We calculated band gaps for 14 crystals that contain lithium with r2SCAN0, running VASP. The values follow. The structures used here had been relaxed with PBEsol. The mean atomic masses are fixed by the formulas and were not calculated.

```
crystal    structure  band gap (eV)  mean atomic mass (u)
Na2LiN3O6       Imm2           5.14                    16
LiMnPO4          I-4           6.03                    22
LiTa2AgO6         R3           4.64                    57
LiTaO3           R3c           6.37                    47
LiGaO2        Pna2_1           6.14                    27
LiMnPO4        P-42c           5.57                    22
Na3LiS4         P3m1           3.31                    26
Li3As          Fm-3m           2.81                    24
Li2NbBiO6       Amm2           2.92                    41
Li3Bi          Fm-3m           1.77                    57
NaLi2N3O6       Imm2           5.06                    15
LiTa2AuO6         R3           3.85                    66
Li2TaNbO6       Amm2           6.06                    38
Li2NbSbO6       Amm2           4.20                    32
```

The table shows no clear tendency connecting band gap with mean atomic mass. Of all entries, LiTaO3 has the largest band gap (6.37 eV) and Li3Bi the smallest (1.77 eV).